Minimum direct gap and density for a set of crystals that contain lithium

For 10 crystals that contain lithium, we collect here the minimum direct gap and density as obtained from BLYP calculations carried out in SIESTA 5.4.2. Unlike the other columns, the mean atomic mass is fixed by the formula and needs no calculation.

| crystal | structure | minimum direct gap (eV) | density (g/cm³) | mean atomic mass (u) |
|---|---|---|---|---|
| Li3AsO4 | Pmn2_1 | 3.866 | 2.912 | 19.97 |
| NaLiTa2O6 | R32 | 2.834 | 6.817 | 48.78 |
| LiNbO3 | cubic perovskite | 2.389 | 3.861 | 29.57 |
| Li3PO4 | Pmn2_1 | 5.819 | 2.336 | 14.47 |
| LiScO2 | I4_1/amd | 3.987 | 3.232 | 20.97 |
| LiNb2AgO6 | R3 | 2.345 | 5.269 | 39.66 |
| Li4CdP2 | R-3m | 1.241 | 2.363 | 28.87 |
| KLiNb2O6 | R3 | 2.576 | 4.059 | 32.78 |
| LiBeP | P4/nmm | 1.792 | 1.926 | 15.64 |
| LiMgP | P4/nmm | 1.992 | 1.735 | 20.74 |

On the whole, the density is higher where the mean atomic mass is higher, although the trend is not strict. Not every pair follows this pattern. Although LiMgP has a higher mean atomic mass than Li3PO4, 20.74 u versus 14.47 u, its density of 1.735 g/cm³ is lower than that of Li3PO4, which is 2.336 g/cm³. It may seem surprising that LiMgP is less dense than Li3PO4 while having heavier atoms. The explanation is the volume per atom: 19.8 Å³ for LiMgP against 10.3 Å³ for Li3PO4. As density equals mean atomic mass divided by volume per atom, the extra room settles the comparison. Among these crystals, NaLiTa2O6 has the highest density, at 6.817 g/cm³, while LiMgP has the lowest, at 1.735 g/cm³. For the 4 entries that contain phosphorus, the mean density comes to 2.090 g/cm³. The other entries average 4.358 g/cm³.

A calculation of this type cannot tell us whether each crystal is possible to make. Some of those listed have only been described on paper.